Table of mean nearest-neighbour distance and effective hole mass for crystals that contain carbon

Here we give the mean nearest-neighbour distance and effective hole mass of 7 crystals that contain carbon. The values come from r2SCAN calculations in VASP.

```
crystal    structure  mean nearest-neighbour distance (Å)  hole mass (mₑ)
SrP2C           R-3m                                2.007            0.30
SiGe4SnC6         Cm                                1.956            0.39
SiC              R3m                                1.884            0.60
B2TeC          I-42d                                1.855            0.37
SnC7           P-43m                                1.715            0.35
HgSn2C3N6       C2/m                                1.464            0.90
CO2             C2/c                                1.372            1.82
```

The mean nearest-neighbour distance and the effective hole mass tend to move in opposite ways. A larger mean nearest-neighbour distance usually comes with a smaller effective hole mass. SnC7 and SiGe4SnC6 are a counterexample. With 1.956 Å against 1.715 Å, SiGe4SnC6 has the larger mean nearest-neighbour distance. But its effective hole mass is larger: 0.39 mₑ, against 0.35 mₑ for SnC7. The mean nearest-neighbour distance is largest for SrP2C (2.007 Å) and smallest for CO2 (1.372 Å).